The minimum direct gap and mean nearest-neighbour distance given here for 13 films that contain arsenic are results of LDA calculations run in GPAW 26.7.0.

```
crystal           crystal structure                    film  minimum direct gap (eV)  mean nearest-neighbour distance (Å)
AlGaInAs3(11-20)               P3m1                   4.1 Å                      1.7                                2.419
AlAs(11-20)                wurtzite                  18.0 Å                      1.5                                2.423
AlInAsP(11-20)                  R3m                   8.1 Å                      1.5                                2.409
B2SbAs(11-20)                   R3m                   3.5 Å                      1.4                                2.011
LiBeAs(001)                  P4/nmm                   6.1 Å                      1.4                                2.433
AlIn2SbAs2(100)                Imm2                   4.3 Å                      1.3                                2.515
Zn2AsBr(11-20)                  R3m                   8.1 Å                      1.1                                2.363
CaBe2As2(11-20)               P-3m1                   5.7 Å                      1.1                                2.337
InAs(11-20)                wurtzite                   8.5 Å                      1.1                                2.581
AlIn3As4(010)                    Cm                   8.4 Å                      1.1                                2.511
Ga2SbAs(110)                      –  8 Å, Sb at the surface                      0.9                                2.457
ZnGeAs2(110)                      –  8 Å, As at the surface                      0.8                                2.383
AlBAs2(11-20)                   R3m                   5.5 Å                      0.6                                2.069
```

Among these crystals, the minimum direct gap is largest for AlGaInAs3(11-20) (1.7 eV) and smallest for AlBAs2(11-20) (0.6 eV). No clear trend links the mean nearest-neighbour distance to the minimum direct gap here.